We ran PBEsol calculations in VASP for 10 point defects in crystals that contain germanium. The table shows the resulting outward shift of the neighbours, density of states near the Fermi level, maximum shift of a host atom and defect formation energy.

```
crystal      crystal structure                                                                               defect  mean outward shift of neighbours (Å)  DOS within 0.4 eV of the Fermi level (states/eV per atom)  max. shift of a host atom (Å)  defect formation energy (eV)
Si2GeC3                     Cm                                           Si vacancy (site 1 of 4), cell of 35 atoms                                 0.103                                                       0.23                          0.205                          1.56
PdPt7Si7Ge                  Pm                                    Ge-on-Pt antisite (site 3 of 5), cell of 32 atoms                                 0.056                                                       0.29                          0.244                          3.07
Si5Ge6C                   P3m1                                    Ge-on-Si antisite (site 5 of 5), cell of 36 atoms                                 0.036                                                       0.09                          0.044                          0.05
MoSiGe                    I4mm                                                         Si vacancy, cell of 26 atoms                                -0.006                                                       0.40                          0.187                          2.64
Si3Ge2Sn2C3               P3m1                                    Si-on-Ge antisite (3-fold site), cell of 30 atoms                                -0.028                                                       0.09                          0.034                         -0.13
Ca2Pd3Ge                  R-3m                                                         Ca vacancy, cell of 23 atoms                                -0.054                                                       0.34                          0.628                          1.66
Mn3Ge               Cu3Au type                                                         Ge vacancy, cell of 31 atoms                                -0.074                                                       1.25                          0.074                          3.60
Si2GeC                      Pm                                  C vacancy (next to 3 Ge and 1 Si), cell of 31 atoms                                -0.207                                                       0.16                          1.529                         -0.14
ZnGeAsP                    R3m                                                         Zn vacancy, cell of 27 atoms                                -0.234                                                       0.20                          0.247                          2.46
Si3GeSnC3                 P3m1  C vacancy (site 1 of 3), −1.5% biaxial strain in the (0001) plane, cell of 31 atoms                                -0.272                                                       0.14                          1.273                         -1.43
```

The mean density of states near the Fermi level is 0.20 states/eV per atom for the 7 crystals that contain silicon. It is 0.60 states/eV per atom for all other entries. Where the defect formation energy is higher, the density of states near the Fermi level is usually higher too. The Ge-on-Si antisite in Si5Ge6C breaks the pattern when set beside the C vacancy in Si2GeC. Its defect formation energy is higher (0.05 eV against -0.14 eV). Its density of states near the Fermi level, however, is lower (0.09 states/eV per atom against 0.16 states/eV per atom). These are neutral defects. Atoms removed or added are exchanged with the pure elements.